Calculated band gap, mean nearest-neighbour distance, density and Young's modulus of crystals of space group R3

Below are band gap, mean nearest-neighbour distance, density and Young's modulus of 10 crystals of space group R3, calculated with r2SCAN using the unnamed plane-wave code.

| crystal | band gap (eV) | mean nearest-neighbour distance (Å) | density (g/cm³) | Young's modulus (GPa) |
|---|---|---|---|---|
| Ru4Si3Ge | 0.24 | 2.3948 | 8.7 | 274.35 |
| Hg6Se5S | 0.00 | 2.6247 | 7.8 | 36.65 |
| Mg6Se5S | 3.42 | 2.5249 | 3.1 | 48.03 |
| ScAl3O6 | 5.75 | 1.8826 | 4.0 | 322.70 |
| Cd6Se5S | 1.17 | 2.6104 | 5.4 | 41.55 |
| Nb3V3CoRh | 0.00 | 2.4958 | 8.3 | 247.24 |
| LiTaNbAgO6 | 2.62 | 1.9706 | 6.9 | 139.37 |
| Mg2SiGeO6 | 5.64 | 1.8468 | 4.4 | 299.17 |
| ScFeBi2O6 | 1.96 | 2.0528 | 7.8 | 102.47 |
| Al3GaO6 | 5.77 | 1.8670 | 4.7 | 366.92 |

At the top of the range in Young's modulus stands Al3GaO6 with 366.92 GPa. At the bottom stands Hg6Se5S with 36.65 GPa. On the whole, Young's modulus runs against mean nearest-neighbour distance: where the mean nearest-neighbour distance is larger, the Young's modulus tends to be lower. The trend does not hold for Ru4Si3Ge and LiTaNbAgO6. Although the mean nearest-neighbour distance of Ru4Si3Ge is larger (2.3948 Å versus 1.9706 Å), its Young's modulus is higher (274.35 GPa versus 139.37 GPa). Close in mean nearest-neighbour distance, at 2.5249 Å and 2.4958 Å, the crystals Mg6Se5S and Nb3V3CoRh are far apart in Young's modulus, at 48.03 GPa and 247.24 GPa.